## Crystals of space group R-3m: elastic constant C13 and elastic constant C11

Table contents: elastic constant C13 and elastic constant C11 of 20 crystals of space group R-3m, from optB88-vdW calculations performed with CP2K.

| crystal | C13 (GPa) | C11 (GPa) |
|---|---|---|
| LiAlS2 | 19.46 | 166.2 |
| ScAgO2 | 78.03 | 207.7 |
| LaTlS2 | 30.50 | 81.2 |
| SiC | 37.47 | 464.4 |
| CsBiS2 | 28.97 | 69.3 |
| As2Te2Se | 20.47 | 94.7 |
| ZrGeN2 | 75.53 | 307.2 |
| HfGeN2 | 75.25 | 328.6 |
| LaTlSe2 | 27.24 | 69.9 |
| GeSnN2 | 68.32 | 253.7 |
| LaTlTe2 | 22.48 | 54.5 |
| GaAgO2 | 68.34 | 226.5 |
| SiGe | 26.35 | 152.6 |
| HgPbTe2 | 32.40 | 55.5 |
| Sc2Te2Se | 12.78 | 86.5 |
| Bi2Te2Se | 19.32 | 71.2 |
| CsLaTe2 | 18.96 | 48.6 |
| InAgO2 | 71.87 | 161.3 |
| KLaTe2 | 17.02 | 54.9 |
| LaAgO2 | 66.82 | 142.6 |

The highest elastic constant C11 is found for SiC, the lowest elastic constant C11 for CsLaTe2. In most cases the elastic constant C11 is higher where the elastic constant C13 is higher. HgPbTe2 deviates from this trend: its elastic constant C13 (32.40 GPa) exceeds that of LiAlS2 (19.46 GPa), yet its elastic constant C11 (55.5 GPa) is lower than that of LiAlS2 (166.2 GPa). Mean elastic constant C11: 296.5 GPa for the 3 crystals that contain nitrogen, 129.9 GPa for the rest.